### Calculated ionisation energy, mean nearest-neighbour distance and electron affinity of films that contain cobalt

This table contains 10 films that contain cobalt. For each, the ionisation energy, mean nearest-neighbour distance and electron affinity were calculated with r2SCAN in the unnamed code.

```
crystal	crystal structure	film	ionisation energy (eV)	mean nearest-neighbour distance (Å)	electron affinity (eV)
LaCoSi(100)	P4/nmm	4.0 Å	3.01	2.256	2.62
SrCoGe2O6(001)	C2/c	10.5 Å	4.62	1.841	2.89
TiCoO3(0001)	R-3	14.0 Å	4.52	1.895	3.45
ZrCoBi(110)	half-Heusler	8.8 Å	4.09	2.534	3.75
CoAgO2(11-20)	R-3m	5.7 Å	4.77	1.897	4.21
VCoSi(110)	half-Heusler	11.5 Å	4.48	2.274	4.43
Co2As2O7(110)	C2/m	5.0 Å	6.38	1.745	4.97
CoP2(010)	P2_1/c	11.1 Å	5.33	2.167	5.10
CoAs2O6(10-11)	P-31m	12.1 Å	6.75	1.827	5.14
LiCoF4(010)	P2_1/c	7.2 Å	8.23	1.835	7.08
```

Ordering the crystals by ionisation energy shows that the electron affinity is generally larger where the ionisation energy is higher. The tendency does not hold for SrCoGe2O6(001) compared with ZrCoBi(110). Although the ionisation energy of SrCoGe2O6(001) is higher, at 4.62 eV against 4.09 eV, its electron affinity of 2.89 eV is smaller than the 3.75 eV of ZrCoBi(110). Of all entries, LiCoF4(010) has the largest electron affinity (7.08 eV) and LaCoSi(100) the smallest electron affinity (2.62 eV).